Calculated densities of states near the Fermi level of crystals of space group I4mm

In the table, 9 crystals of space group I4mm are given with their densities of states near the Fermi level, which were obtained from SCAN calculations in VASP. The crystal structures had been relaxed with r2SCAN before these calculations. Unlike the other columns, the mean atomic mass follows directly from the formula.

| crystal | mean atomic mass (u) | DOS within 0.2 eV of the Fermi level (states/eV per atom) |
|---|---|---|
| AlGaInSb3 | 96.13 | 0.46 |
| InCuAg | 95.41 | 0.23 |
| LaRhGe3 | 91.94 | 0.32 |
| LaIrSi3 | 83.08 | 0.30 |
| AlGaInAs3 | 72.72 | 0.32 |
| ZrHfMoN3 | 67.95 | 0.45 |
| AlGaInP3 | 50.74 | 0.26 |
| ZrTiMoN3 | 46.18 | 0.46 |
| ZrAlMoN3 | 42.70 | 0.44 |

When the mean atomic mass and the density of states near the Fermi level are compared across the table, no consistent relation is found. The density of states near the Fermi level increases at every step down the group in the series AlGaInP3 0.26 states/eV per atom, AlGaInAs3 0.32 states/eV per atom, AlGaInSb3 0.46 states/eV per atom. The 3 crystals that contain molybdenum have a mean density of states near the Fermi level of 0.45 states/eV per atom, the others one of 0.32 states/eV per atom. A nearly equal mean atomic mass (96.13 u and 95.41 u) does not imply a similar density of states near the Fermi level, as is seen for AlGaInSb3 and InCuAg, with 0.46 states/eV per atom and 0.23 states/eV per atom.